For this report, the band gaps of 12 crystals that contain magnesium were calculated with PBEsol using GPAW 26.7.0, and the results are collected in the following table. While the other values come from the calculations, the mean atomic mass is fixed by the formula of each crystal.

| crystal | structure | mean atomic mass (u) | band gap (eV) |
|---|---|---|---|
| Mg5Cd3 | Pmm2 | 57.34 | 0.00 |
| MgPd3 | Cu3Au type | 85.89 | 0.00 |
| MgHg3Te4 | Pm | 142.06 | 0.00 |
| MgSc2Ga2 | P4/mbm | 50.73 | 0.00 |
| MgGeAs2 | R-3m | 61.69 | 0.00 |
| MgGa2SiAs4 | Aem2 | 61.44 | 0.23 |
| Mg3Hg3Se4S2 | Cm | 87.89 | 0.47 |
| MgZnIr4O8 | F-43m | 70.47 | 0.66 |
| MgAg2GeS4 | I-42m | 55.11 | 0.74 |
| MgZnCd2Te4 | I-4 | 103.11 | 1.19 |
| KMgSb | P4/nmm | 61.72 | 1.32 |
| MgVBiO5 | P2_1/c | 45.53 | 3.00 |

For these crystals, the mean atomic mass and the band gap vary without any clear connection to each other. In terms of mean atomic mass, MgGeAs2 and KMgSb are almost the same (61.69 u against 61.72 u), whereas their band gap is clearly different (0.00 eV against 1.32 eV).